**Crystals that contain tin: formation energy and volume per atom**

This memo covers 10 crystals that contain tin. Their formation energy and volume per atom were calculated with the unnamed code using PBE, and the results are tabulated below.

| crystal | structure | formation energy (eV/atom) | volume per atom (Å³) |
|---|---|---|---|
| WSnO5 | Amm2 | −1.7637 | 14.39 |
| Sn4Te3Se | Pm-3m | −0.3007 | 31.66 |
| AlNi6Sn2 | P-62m | −0.1780 | 13.60 |
| Nb2VSn | Ama2 | −0.1081 | 17.74 |
| SnTeS | R3m | −0.0039 | 28.48 |
| In3Sn | I4/mmm | 0.0140 | 27.70 |
| GaAg2Sn | P-6m2 | 0.0596 | 20.46 |
| Ge2SnN4 | Cc | 0.2112 | 12.86 |
| Si4Ge2SnC3 | R3m | 0.4112 | 15.73 |
| SiGe2Sn3C2 | Cmm2 | 0.5465 | 20.39 |

The formation energy ranges from −1.7637 eV/atom for WSnO5 to 0.5465 eV/atom for SiGe2Sn3C2. The formation energy shows no clear dependence on the volume per atom in these results.

With PBE, calculated volumes are generally somewhat too large and the densities correspondingly somewhat too low.